Hafnium vacancies compared by defect formation energy and density of states near the Fermi level

I ran PBEsol calculations in Quantum ESPRESSO 7.5 for 7 hafnium vacancies, and the table collects the resulting defect formation energy and density of states near the Fermi level.

```
crystal  crystal structure                                                                  defect  defect formation energy (eV)  DOS within 0.4 eV of the Fermi level (states/eV per atom)
Hf3InN4              Pm-3m                                            Hf vacancy, cell of 31 atoms                          2.16                                                       0.19
Hf4Al3              P6/mmm                             Hf vacancy (15-fold site), cell of 27 atoms                          3.31                                                       0.64
HfTi3N4               Pmmm                                            Hf vacancy, cell of 31 atoms                          3.73                                                       0.38
Hf2Ge               I4/mcm                                            Hf vacancy, cell of 23 atoms                          4.22                                                       0.65
HfNbCN              P4/mmm   Hf vacancy, +1.5% biaxial strain in the (001) plane, cell of 31 atoms                          4.30                                                       0.34
HfTaSi                Pnma                                            Hf vacancy, cell of 23 atoms                          5.05                                                       0.61
HfB2                P6/mmm  Hf vacancy, +1.6% biaxial strain in the (0001) plane, cell of 23 atoms                          5.94                                                       0.16
```

Of all the crystals in the table, the Hf vacancy in Hf2Ge has the highest density of states near the Fermi level, 0.65 states/eV per atom. The lowest density of states near the Fermi level, 0.16 states/eV per atom, belongs to the Hf vacancy in HfB2. Knowing the defect formation energy of a crystal in this table does not help much in guessing its density of states near the Fermi level. Each defect is neutral, and its energy is given for atoms exchanged with the pure elements.